Using SevenNet at the SevenNet-l3i5 level, the density, volume per atom, Young's modulus and formation energy were computed for 17 crystals that contain nickel, and the table below reports them.

| crystal | structure | density (g/cm³) | volume per atom (Å³) | Young's modulus (GPa) | formation energy (eV/atom) |
|---|---|---|---|---|---|
| NiPdTe4 | C2/m | 7.7 | 24.2 | 42 | -0.2978 |
| GaNi5As | P4/mmm | 8.4 | 12.3 | 133 | -0.2770 |
| CoNiCu2 | P4mm | 9.0 | 11.3 | 191 | 0.0175 |
| FeCoNiPd | P2/m | 9.4 | 12.3 | 178 | 0.0437 |
| NiIrSiGe | Pmn2_1 | 10.3 | 14.2 | 110 | -0.4825 |
| CoNi6Pd | P4/mmm | 9.4 | 11.4 | 200 | 0.0278 |
| VNi2Pd3SiGe2 | Pm | 8.7 | 13.9 | 111 | -0.4400 |
| CoNiSiGe | Pmm2 | 7.4 | 12.3 | 126 | -0.3081 |
| Hf6Co3NiSi6 | Cm | 10.0 | 15.2 | 182 | -0.8764 |
| Mn2Fe2Ni11Pd | Amm2 | 8.8 | 11.4 | 181 | -0.0733 |
| Co3Ni4Cu | P2/m | 9.0 | 10.9 | 234 | 0.0062 |
| ScVNi2 | P4/mmm | 6.3 | 14.1 | 111 | -0.3030 |
| Cd3Ni3Au2 | Pmmm | 11.6 | 16.3 | 86 | 0.0013 |
| HfNiSi2 | Pmn2_1 | 8.5 | 14.4 | 93 | -0.5801 |
| CoNiCu2 | Cm | 9.0 | 11.3 | 186 | 0.0529 |
| CoNi2Pd | P2/m | 9.6 | 12.2 | 204 | 0.0941 |
| InNi3Sn2 | P6/mmm | 8.3 | 17.6 | 95 | -0.2395 |

- For most pairs of crystals in the table, the one whose Young's modulus is higher has the smaller volume per atom.
- A counterexample appears with Hf6Co3NiSi6 and VNi2Pd3SiGe2: with 182 GPa against 111 GPa, Hf6Co3NiSi6 has the higher Young's modulus, and still its volume per atom is larger, at 15.2 Å³ compared with 13.9 Å³.
- Of the crystals in the table, Co3Ni4Cu has the highest Young's modulus, at 234 GPa, and NiPdTe4 the lowest Young's modulus, at 42 GPa.
- For the 8 entries that contain cobalt, the Young's modulus averages 188 GPa, compared with 107 GPa for all other entries.